### Lattice parameter c and basal-plane lattice thermal conductivity at 300 K of selected crystals of space group R-3

Below are 6 crystals of space group R-3 with their lattice parameter c and basal-plane lattice thermal conductivity at 300 K. The values come from PET-MAD-S 1.6 calculations in UPET.

\begin{tabular}{lrr}
\hline
crystal & c (Å) & basal-plane lattice thermal conductivity at 300 K (W/(m K)) \\
\hline
Li8PbO6 & 15.629 & 3 \\
Li8PtO6 & 14.999 & 4 \\
La2O3 & 16.501 & 4 \\
Li8SnO6 & 15.253 & 5 \\
MgCdC2O6 & 15.604 & 6 \\
CaMgC2O6 & 15.950 & 7 \\
\hline
\end{tabular}

CaMgC2O6 has the highest basal-plane lattice thermal conductivity at 300 K in the table (7 W/(m K)) and Li8PbO6 the lowest (3 W/(m K)). No consistent trend connects the lattice parameter c with the basal-plane lattice thermal conductivity at 300 K in the table. The mean basal-plane lattice thermal conductivity at 300 K is 4 W/(m K) over the 3 crystals that contain lithium and 6 W/(m K) over the remainder. Li8PbO6 and MgCdC2O6 have nearly the same lattice parameter c (15.629 Å and 15.604 Å) but clearly different basal-plane lattice thermal conductivities at 300 K (3 W/(m K) and 6 W/(m K)).